Table of maximum zone-centre phonon frequency without LO shift and formation energy for crystals of space group P-6

For 14 crystals of space group P-6, we report the maximum zone-centre phonon frequency without LO shift and formation energy as obtained from calculations with PET-OMAD-S, run in UPET 0.3.1.

```
crystal,"max. phonon at Γ, no LO shift (cm⁻¹)",formation energy (eV/atom)
Zr3Si3Sb8,274.03,0.03
Zn3Ag3AsP2,281.87,0.16
TaNbMoP3,381.47,-0.96
Pd4SiGe,389.78,-0.68
TaWMoP3,403.20,-0.77
Ir6Si2Ge,413.65,-0.24
TaReMoP3,414.42,-0.69
Zr3Si3P8,464.93,-0.23
Ta2WN3,701.68,-0.97
Zr3Sn3N8,777.60,-0.63
V3Ga3N8,917.02,-0.59
Sc3V3N8,951.41,-1.14
Si3Ge3N8,968.85,-0.72
B3Bi3N8,1068.76,0.50
```

No clear trend connects the formation energy with the maximum zone-centre phonon frequency without LO shift here. The mean formation energy is -0.85 eV/atom among the 4 crystals that contain tantalum and -0.35 eV/atom among the rest.